## Point defects in crystals that contain molybdenum, calculated distance to the site's neighbours and density of states near the Fermi level

Listed: distance to the site's neighbours and density of states near the Fermi level of 10 point defects in crystals that contain molybdenum. All values were calculated with PBEsol in the unnamed code.

```
crystal    crystal structure                                           defect  mean distance to neighbours (Å)  DOS within 0.4 eV of the Fermi level (states/eV per atom)
W2MoSi6                 C2/m                       Bi-doped, cell of 45 atoms                             2.74                                                        0.2
Ti2MoSi6                C222                        W-doped, cell of 36 atoms                             2.65                                                        0.3
W2Mo3Si3                Ibam                       Bi-doped, cell of 32 atoms                             2.71                                                        0.6
MoSi2                 I4/mmm                        V-doped, cell of 27 atoms                             2.57                                                        0.2
WMoN2                   P3m1                                         11.1% Mn                             1.89                                                        0.7
Mo                       bcc                                          6.25% W                             2.71                                                        0.6
GaMo2C              P6_3/mmc                       Nb-doped, cell of 32 atoms                             2.14                                                        0.6
OsMo3                  Pm-3n                       Au-doped, cell of 32 atoms                             2.81                                                        1.0
Ti2WMoSi4               Pmm2  25% Ge, +1.5% biaxial strain in the (001) plane                             2.78                                                        0.5
MoN                   P6_3mc                       Nb-doped, cell of 32 atoms                             2.18                                                        0.4
```

No tendency linking the distance to the site's neighbours to the density of states near the Fermi level can be made out from these values. Split by whether they contain silicon, the crystals give mean distances to the site's neighbours of 2.69 Å (5 crystals) and 2.35 Å (the rest).